**The minimum direct gap and lattice parameter a of crystals of space group P4/nmm**

Calculations with PBE+D3(BJ) in CP2K 2026.2 have given us the minimum direct gap and lattice parameter a of 10 crystals of space group P4/nmm, which are set out in the table below.

```
crystal  minimum direct gap (eV)  a (Å)
BaO                        3.044   4.73
BaHI                       3.186   4.71
BaBrF                      5.228   4.55
BaClF                      5.404   4.40
SrBrF                      5.061   4.25
PbBrF                      2.597   4.23
NaZnAs                     0.625   4.12
PbO                        1.995   4.08
LaCuSO                     1.818   3.98
LuBiS2O                    0.934   3.86
```

The lattice parameter a ranges from 3.86 Å for LuBiS2O up to 4.73 Å for BaO. Looking across the table, the minimum direct gap and the lattice parameter a mostly move together, so that a larger minimum direct gap usually comes with a larger lattice parameter a. Against this trend, BaClF combines a larger minimum direct gap than BaO (5.404 eV versus 3.044 eV) with a lattice parameter a that is smaller (4.40 Å versus 4.73 Å). Taking the mean lattice parameter a separately, we obtain 4.60 Å for the 4 crystals that contain barium and 4.09 Å for all others.